This table holds minimum optical phonon frequency, birefringence and refractive index of 6 crystals of space group P3_121, each computed with LDA using VASP.

| crystal | min. optical phonon at Γ (cm⁻¹) | birefringence, extraordinary less ordinary index | long-wavelength refractive index |
|---|---|---|---|
| GeO2 | 123 | 0.0332 | 1.800 |
| BPO4 | 89 | 0.0183 | 1.687 |
| GaPO4 | 49 | 0.0198 | 1.668 |
| HfO2 | 23 | 0.0218 | 1.647 |
| SiO2 | 129 | 0.0094 | 1.591 |
| AlPO4 | 46 | 0.0102 | 1.571 |

Crystals with a higher birefringence mostly have a higher refractive index. HfO2 and BPO4 run against this: HfO2 has the higher birefringence (0.0218 against 0.0183), yet its refractive index is lower, 1.647 against 1.687.

The birefringence is highest for GeO2 and lowest for SiO2, at 0.0332 and 0.0094. Going down the group in BPO4 0.0183, AlPO4 0.0102, GaPO4 0.0198, the birefringence does not move in one direction throughout.